Crystals of space group C222, calculated net spin moment per atom and volume per atom

The net spin moment per atom and volume per atom of 9 crystals of space group C222 were calculated with PBEsol, using VASP, and are given in the table.

\begin{tabular}{lrr}
\hline
crystal & net moment per atom (μB) & volume per atom (Å³) \\
\hline
NbV3O8 & 0.331 & 11.29 \\
HfV3O8 & 0.249 & 11.40 \\
Ti2NbMoO8 & 0.212 & 12.00 \\
TaNbV2O8 & 0.313 & 12.01 \\
HfTi2MoO8 & 0.159 & 12.28 \\
Hf2VWO8 & 0.244 & 12.89 \\
ZrHfRu2O8 & 0.233 & 12.90 \\
Ti2NbO6 & 0.093 & 20.96 \\
In8CdFe & 0.166 & 24.11 \\
\hline
\end{tabular}

On the whole, volume per atom runs against net spin moment per atom: the larger the net spin moment per atom, the smaller the volume per atom, with exceptions. Compare Hf2VWO8 and Ti2NbMoO8. Hf2VWO8 has a larger net spin moment per atom (0.244 μB vs 0.212 μB), but its volume per atom is larger: 12.89 Å³ vs 12.00 Å³.